Table of defect formation energy and maximum shift of a host atom for carbon interstitials

The table below lists the defect formation energy and maximum shift of a host atom of 13 carbon interstitials, which I calculated with PET-OMat-S in UPET 0.3.1.

```
crystal  crystal structure                                                                     defect  defect formation energy (eV)  max. shift of a host atom (Å)
Au                     fcc                                           C interstitial, cell of 28 atoms                          3.97                           0.09
BaRh2          cubic Laves                                           C interstitial, cell of 25 atoms                         -1.05                           0.20
ZrTiSi4               F222                                           C interstitial, cell of 37 atoms                          2.04                           0.30
HfTa4C5               Immm                                           C interstitial, cell of 31 atoms                          4.99                           0.32
Nb3Sb             P4_2/mmc  C interstitial, −2.4% biaxial strain in the (001) plane, cell of 33 atoms                          2.38                           0.36
TaSiC2              P6_3mc                                           C interstitial, cell of 33 atoms                          1.92                           0.42
Al2Cu         antifluorite                                           C interstitial, cell of 25 atoms                          2.54                           0.43
WP2                   C2/m                                           C interstitial, cell of 37 atoms                          3.24                           0.67
Si5C3                P-43m                                           C interstitial, cell of 33 atoms                          1.66                           0.67
Li                     bcc                                           C interstitial, cell of 55 atoms                          1.48                           0.77
Ge                     R-3                                           C interstitial, cell of 33 atoms                          2.89                           0.84
TaC                 P6_3mc                                           C interstitial, cell of 33 atoms                          2.21                           1.60
TiO                  P-62m                                           C interstitial, cell of 37 atoms                          1.42                           2.23
```

In this table I see no clear relation between the maximum shift of a host atom and the defect formation energy.